We have now calculated the surface energy and mean nearest-neighbour distance for 9 films with (010) faces, using MACE-MPA-0 in MACE 0.3.16, and the results are collected in the table.

```
crystal         crystal structure    film  surface energy (J/m²)  mean nearest-neighbour distance (Å)
LuRuB4(010)                  Pbam  17.1 Å                  2.650                               1.9514
CoNi3Si2(010)              P2_1/m   3.7 Å                  2.008                               2.3953
NiPdSi2(010)               P2_1/m  10.1 Å                  1.573                               2.3183
Li2AlGaO4(010)               C2/m   5.7 Å                  1.539                               1.8795
Pd3P(010)                    Pnma   7.4 Å                  1.132                               2.3001
HfTiO4(010)              P2_12_12  10.1 Å                  1.006                               1.9060
PbO2(010)                    Pbcn   5.9 Å                  0.816                               2.1328
CuAuSn8(010)                 C222   5.8 Å                  0.305                               2.7859
HfGeO4(010)                P2_1/m   5.8 Å                  0.266                               1.8221
```

The mean nearest-neighbour distance is largest for CuAuSn8(010) and smallest for HfGeO4(010), with values of 2.7859 Å and 1.8221 Å. As far as this table goes, the mean nearest-neighbour distance and the surface energy look unrelated.